We report here the maximum zone-centre phonon frequency without LO shift and elastic constant C12 of 19 crystals of space group I4/mmm. Each value comes from an r2SCAN calculation run in the unnamed code.

<table>
<tr><th>crystal</th><th>max. phonon at Γ, no LO shift (cm⁻¹)</th><th>C12 (GPa)</th></tr>
<tr><td>YAg2B2C</td><td>1451.0</td><td>127.2</td></tr>
<tr><td>Ti3Ru2</td><td>332.2</td><td>92.4</td></tr>
<tr><td>NbAl3</td><td>365.8</td><td>100.6</td></tr>
<tr><td>Sc2AlN3</td><td>737.7</td><td>56.8</td></tr>
<tr><td>Y3InN4</td><td>476.2</td><td>91.9</td></tr>
<tr><td>Ru2Ge3</td><td>250.1</td><td>147.2</td></tr>
<tr><td>Na4LiBr5</td><td>240.7</td><td>17.2</td></tr>
<tr><td>Nb2Si2C3</td><td>718.0</td><td>185.2</td></tr>
<tr><td>NiCu2Pt</td><td>247.6</td><td>192.7</td></tr>
<tr><td>HfTa2C3</td><td>649.7</td><td>203.9</td></tr>
<tr><td>Zr2HfCN2</td><td>558.2</td><td>162.9</td></tr>
<tr><td>HfTi2C3</td><td>685.8</td><td>128.6</td></tr>
<tr><td>Zr3RuN4</td><td>573.3</td><td>136.6</td></tr>
<tr><td>Na4LiH5</td><td>1128.1</td><td>6.2</td></tr>
<tr><td>Hf2Nb2C3</td><td>701.7</td><td>171.7</td></tr>
<tr><td>HfTi2CN2</td><td>636.2</td><td>154.1</td></tr>
<tr><td>Ba3Sn2O7</td><td>658.0</td><td>68.8</td></tr>
<tr><td>Ta2NbC3</td><td>641.7</td><td>239.9</td></tr>
<tr><td>HfTa3C4</td><td>648.0</td><td>134.2</td></tr>
</table>

Of all entries, Na4LiH5 shows the lowest elastic constant C12, 6.2 GPa, and Ta2NbC3 the highest, 239.9 GPa. In this table, the maximum zone-centre phonon frequency without LO shift and the elastic constant C12 show no clear relation to each other.